Crystals that contain antimony: density and mean nearest-neighbour distance

I used Quantum ESPRESSO with WC to calculate the density and mean nearest-neighbour distance of 14 crystals that contain antimony, and the table lists the results.

```
crystal          structure  density (g/cm³)  mean nearest-neighbour distance (Å)
TaFeSb        half-Heusler             11.6                                2.553
ScPtSb        half-Heusler              9.5                                2.736
NiSb             NiAs type              8.8                                2.569
NbFeSb        half-Heusler              8.8                                2.554
VFeSb         half-Heusler              8.1                                2.482
GaSb             rock salt              6.9                                2.851
PbSb2O6              P-31m              6.8                                2.077
GeBiSbTe4            I-4m2              6.8                                2.987
ScNiSb        half-Heusler              6.8                                2.616
Ba2BiSbCl2O4          Amm2              5.9                                2.444
In3Sb2P              I-4m2              5.5                                2.704
AlSb                 I-4m2              5.4                                2.818
BaSbClO2              Cmcm              5.3                                2.428
Al2SbAs             P4/mmm              5.0                                2.748
```

The mean nearest-neighbour distance ranges from 2.077 Å for PbSb2O6 to 2.987 Å for GeBiSbTe4. I find no clear connection between the density and the mean nearest-neighbour distance of these crystals.